I ran r2SCAN calculations in GPAW for 11 films that contain platinum, and the table gives the resulting surface energy and work function.

| crystal | crystal structure | film | surface energy (J/m²) | work function (eV) |
|---|---|---|---|---|
| BaPt(11-20) | NiAs type | 12.5 Å | 0.735 | 2.50 |
| SrPtGe3(100) | I4mm | 9.0 Å | 0.782 | 4.04 |
| PtSn(10-10) | NiAs type | 7.1 Å | 1.013 | 4.46 |
| PtGe2(001) | Pnnm | 5.8 Å | 1.036 | 4.65 |
| LiLu2Pt(110) | Heusler | 7.2 Å | 1.158 | 3.47 |
| MgAlPt2(001) | P2_1 | 5.0 Å | 1.281 | 4.09 |
| AuPt(11-20) | WC type | 9.7 Å | 1.403 | 5.16 |
| YGaPt(10-10) | P-62m | 18.9 Å | 1.557 | 3.29 |
| PtIrSi2(100) | Pmn2_1 | 7.1 Å | 2.044 | 4.93 |
| PtRu(110) | P4/mmm | 7.6 Å | 2.549 | 5.40 |
| PtO2(001) | Pnnm | 4.7 Å | 2.666 | 5.57 |

At the upper end of the surface energy values is PtO2(001) with 2.666 J/m². At the lower end is BaPt(11-20) with 0.735 J/m². On the whole, the surface energy follows the work function: where the work function is larger, the surface energy is usually higher too. Compare PtSn(10-10) with YGaPt(10-10). The work function is 4.46 eV for PtSn(10-10) and 3.29 eV for YGaPt(10-10), so it is larger for PtSn(10-10), yet the surface energy of PtSn(10-10), 1.013 J/m², is lower than the 1.557 J/m² of YGaPt(10-10). PtGe2(001) and MgAlPt2(001) form a further exception: PtGe2(001) has the larger work function (4.65 eV against 4.09 eV), yet its surface energy of 1.036 J/m² is lower than the 1.281 J/m² of MgAlPt2(001).